## Table: band gaps for crystals of space group R-3m

We calculate band gaps for 10 crystals of space group R-3m with PBE, using Elk, and list them below. Structure relaxation precedes these calculations and uses PBEsol. The calculations do not produce the mean atomic mass. The formula determines it.

```
crystal     band gap (eV)  mean atomic mass (u)
YSc4N5              0.000                    34
CeZr                0.000                   116
AgPt                0.000                   151
CeHf                0.000                   159
Zn4CdAu2Pd          0.000                   109
MgZnSe2             0.357                    62
YAlN2               0.674                    36
NaYSe2              1.805                    67
Ca2NCl              2.318                    32
Li2HCl              4.072                    13
```

As a rule, where the mean atomic mass is higher, the band gap is smaller. Not every pair follows the rule. The mean atomic mass of NaYSe2 is higher than that of YSc4N5, 67 u against 34 u, yet its band gap, 1.805 eV, is larger than that of YSc4N5, 0.000 eV.